# Table of densities of states near the Fermi level for crystals that contain nitrogen

Calculations with WC, performed in SIESTA, yield the densities of states near the Fermi level of the 15 crystals that contain nitrogen listed below. Before these calculations, the structures were relaxed with r2SCAN. Mean atomic masses are included for reference. They are fixed by the formula and are not calculated quantities.

| crystal | DOS within 0.2 eV of the Fermi level (states/eV per atom) | mean atomic mass (u) |
|---|---|---|
| TaN (NiAs type) | 0.18 | 97.5 |
| Ta2VCN2 (Pm) | 0.28 | 75.5 |
| HfNbN2 (C2/m) | 0.23 | 74.9 |
| ZrHfN2 (C2/m) | 0.32 | 74.4 |
| HfGeN2 (C2/m) | 0.11 | 69.8 |
| Y6Al2N (Fm-3m) | 0.73 | 66.8 |
| HfTiNbN3 (P3m1) | 0.38 | 60.2 |
| HfNbAlN3 (P3m1) | 0.18 | 56.7 |
| Nb2CN (Pmmn) | 0.41 | 53.0 |
| ZrTiNb2N4 (P4mm) | 0.43 | 47.6 |
| TiV2N (P4/nmm) | 0.77 | 40.9 |
| Ti3Al2RuN2 (P3m1) | 0.66 | 40.8 |
| ZrCr2CN2 (I4mm) | 0.59 | 39.2 |
| Ti2N (rutile) | 0.49 | 36.6 |
| Ti3N2 (R-3c) | 0.43 | 34.3 |

With respect to the density of states near the Fermi level, the extremes are TiV2N at 0.77 states/eV per atom and HfGeN2 at 0.11 states/eV per atom. A higher mean atomic mass goes, as a rule, with a lower density of states near the Fermi level.

A counterexample is provided by Y6Al2N and Ti3N2. The mean atomic mass is 66.8 u for Y6Al2N and 34.3 u for Ti3N2, so that of Y6Al2N is higher. The density of states near the Fermi level is 0.73 states/eV per atom for Y6Al2N and 0.43 states/eV per atom for Ti3N2, so that of Y6Al2N is higher. The mean density of states near the Fermi level is 0.24 states/eV per atom over the 5 crystals that contain hafnium and 0.50 states/eV per atom over the remaining ones.

Whether each of these crystals can be synthesized is not decided by such calculations, and some are known only as computed structures.